The table holds calculated longitudinal speed of sound and bulk modulus. It covers 12 crystals that contain selenium. The method is PET-MAD-S 1.6, and the program is UPET.

```
crystal        structure  longitudinal speed of sound (km/s)  bulk modulus (GPa)
CsK3Se6               Cm                               2.765                15.6
NaAsTeSe             R3m                               3.353                36.6
CuAg2AsSe4          Ama2                               2.957                39.0
Mg2Cd3Te3Se2          Cm                               3.506                40.9
Zn4TeSe3            Amm2                               4.170                56.1
Zn4TeSe2S           Pmm2                               4.358                59.1
GaIn2Cu3Se3S3       P31m                               4.253                64.3
Ga2InCu3Se3S3       P31m                               4.386                66.6
Zn4SeS3             P3m1                               5.078                71.3
CuPSe               Pnma                               4.809                72.4
LaSe           rock salt                               4.357                76.9
LaPd3Se4           Pm-3n                               4.305                96.8
```

The bulk moduli mostly follow the longitudinal speeds of sound. A crystal with a higher longitudinal speed of sound usually has a higher bulk modulus. Ga2InCu3Se3S3 and LaPd3Se4 run against this tendency. The longitudinal speed of sound of Ga2InCu3Se3S3 is higher, at 4.386 km/s against 4.305 km/s. Yet its bulk modulus is lower, at 66.6 GPa against 96.8 GPa.

Zn4SeS3 and LaSe likewise break the pattern. The longitudinal speed of sound is higher for Zn4SeS3 (5.078 km/s) than for LaSe (4.357 km/s). The bulk modulus of Zn4SeS3 (71.3 GPa) is still lower than that of LaSe (76.9 GPa). Compare GaIn2Cu3Se3S3 with LaPd3Se4. Their longitudinal speeds of sound nearly match, at 4.253 km/s and 4.305 km/s. Their bulk moduli do not, at 64.3 GPa and 96.8 GPa. Not every crystal listed here is known to be synthesizable. Some are hypothetical.